The table lists 9 crystals that contain sodium. For each, it gives the band gap and density. The values were calculated with LDA in the unnamed plane-wave code. LDA usually gives volumes slightly smaller than measured. Densities therefore come out slightly too high.

| crystal | structure | band gap (eV) | density (g/cm³) |
|---|---|---|---|
| NaF | rock salt | 6.5 | 3.06 |
| NaCl | rock salt | 5.1 | 2.38 |
| NaI | rock salt | 3.6 | 4.05 |
| NaH | rock salt | 3.5 | 1.54 |
| Na3HSe | Pm-3m | 2.9 | 2.89 |
| NaH | CsCl type | 0.6 | 1.68 |
| NaAl | CsCl type | 0.0 | 1.91 |
| NaGa4 | I4/mmm | 0.0 | 5.36 |
| NaPt2 | cubic Laves | 0.0 | 13.48 |

The density was highest for NaPt2 (13.48 g/cm³) and lowest for NaH (rock salt) (1.54 g/cm³). No clear pattern connected band gap with density among these crystals.